The table lists the substitution energy and distance to the site's neighbours of 17 phosphorus-doped crystals, calculated with SevenNet-l3i5 in SevenNet 0.13.0.

| crystal | crystal structure | defect | substitution energy (eV) | mean distance to neighbours (Å) |
|---|---|---|---|---|
| ThB2C | R-3m | P-doped, cell of 24 atoms | 0.3 | 1.73 |
| Sr2MgB2S6 | C2/m | P-doped, cell of 33 atoms | 1.4 | 1.85 |
| LaB5C | P4mm | P-doped, cell of 28 atoms | −0.1 | 1.87 |
| Si14GeC | P-42m | P-doped, cell of 32 atoms | 0.0 | 1.87 |
| SrCaRu2O6 | Amm2 | P-doped, cell of 30 atoms | 4.3 | 2.13 |
| SrBi2O6 | P-31m | P-doped, cell of 27 atoms | 1.5 | 2.20 |
| SiO2 | P1 | P-doped, cell of 24 atoms | 5.5 | 2.21 |
| KLaTa2O6 | P4/mmm | P-doped, cell of 30 atoms | 4.4 | 2.26 |
| TiSiC2 | P3m1 | P-doped, −1.5% biaxial strain in the (0001) plane, cell of 32 atoms | 1.0 | 2.26 |
| Mg3ZnO4 | P2_1/m | P-doped, cell of 32 atoms | 5.5 | 2.31 |
| SiGe | C2/m | P-doped, cell of 32 atoms | 0.2 | 2.41 |
| PtSn2Se2S4 | – | P-doped, sheet, cell of 27 atoms | 0.6 | 2.42 |
| PdSe2 | Pa-3 | P-doped, cell of 24 atoms | −0.2 | 2.42 |
| WTe2 | – | P-doped, sheet, cell of 36 atoms | −0.5 | 2.43 |
| Cd2SeS | Cm | P-doped, cell of 24 atoms | 1.6 | 2.56 |
| ZrTiSeC | R3m | P-doped, cell of 28 atoms | 0.1 | 2.63 |
| PbTe | rock salt | P-doped, cell of 32 atoms | 1.1 | 3.04 |

No clear trend connects the substitution energy with the distance to the site's neighbours here. The defects are neutral, and their energies are for atoms exchanged with the pure elements.